The table below lists density, mean nearest-neighbour distance and density of states near the Fermi level for 21 crystals of space group Cmmm. These are calculated values, obtained with PBE using Quantum ESPRESSO. The mean atomic mass in the table is not a calculated result. It follows directly from the formula.

```
crystal    density (g/cm³)  mean nearest-neighbour distance (Å)  mean atomic mass (u)  DOS within 0.2 eV of the Fermi level (states/eV per atom)
Ga3Pt5                16.1                                2.633                148.07                                                       0.34
HfW3N4                15.4                                2.161                 98.25                                                       0.47
TiTaN                 10.4                                2.082                 80.94                                                       0.55
TiNb3Ru4               9.7                                2.682                 91.36                                                       1.04
IrSO                   9.5                                2.121                 80.09                                                       0.57
WBrN                   9.2                                2.211                 92.58                                                       0.67
RhIrO4                 9.2                                1.972                 59.85                                                       0.54
WMoSi2Ge2              9.2                                2.644                 80.20                                                       0.16
CoNiCu2                8.9                                2.482                 61.18                                                       1.23
Ni3Cu                  8.9                                2.431                 59.91                                                       1.29
Zr3HfN4                8.8                                2.274                 63.52                                                       0.33
HfTiC2                 8.5                                2.185                 62.59                                                       0.26
MnPtO4                 8.4                                1.930                 52.34                                                       0.31
TiNb                   6.6                                2.835                 70.39                                                       1.72
Ta2Se5                 6.3                                2.516                108.11                                                       0.60
Mn2AlC2                5.9                                1.983                 32.18                                                       0.68
TiNbO4                 5.0                                2.001                 34.13                                                       0.61
TiVSi2                 4.7                                2.522                 38.74                                                       0.65
ZrSiS4                 3.4                                2.372                 41.26                                                       0.13
CaYAl8                 2.8                                2.717                 34.48                                                       0.54
LiFeH4                 2.4                                1.639                 11.14                                                       0.44
```

For these crystals, knowing the mean nearest-neighbour distance does not help much in guessing the density of states near the Fermi level. The 3 crystals that contain niobium have a mean density of states near the Fermi level of 1.12 states/eV per atom, while the rest average 0.54 states/eV per atom.

TiNb3Ru4 and WMoSi2Ge2 have nearly the same mean nearest-neighbour distance (2.682 Å and 2.644 Å), but their densities of states near the Fermi level differ clearly, at 1.04 states/eV per atom and 0.16 states/eV per atom. Of all the entries, TiNb comes out with the highest density of states near the Fermi level (1.72 states/eV per atom) and ZrSiS4 with the lowest (0.13 states/eV per atom).